# Computed formation energy and band gap for a set of crystals of space group Cc

Each row of the table is one of 13 crystals of space group Cc, with its formation energy and band gap as obtained from PBEsol calculations in SIESTA.

```
crystal     formation energy (eV/atom)  band gap (eV)
AlInAsP                         -0.360           1.38
ZrSnTe2S2                       -0.741           0.00
InCuTeS                         -0.332           0.23
ZrSnSe2S2                       -0.924           0.00
AlTlAsP                         -0.153           0.51
GaAgSeS                         -0.468           0.69
Ga2Se3                          -0.586           1.05
Cu2GeSe3                        -0.135           0.00
YAlGaN3                         -1.379           2.29
ZrSnTeSeS2                      -0.835           0.00
AlAsN2O                         -0.818           3.14
AlSbAsP                         -0.073           0.00
TaNbP2                          -1.069           0.00
```

Among the crystals, 5 contain aluminium. Their mean band gap is 1.46 eV, compared with 0.25 eV for the remaining ones. The values in the table do not show any clear tendency linking the formation energy with the band gap.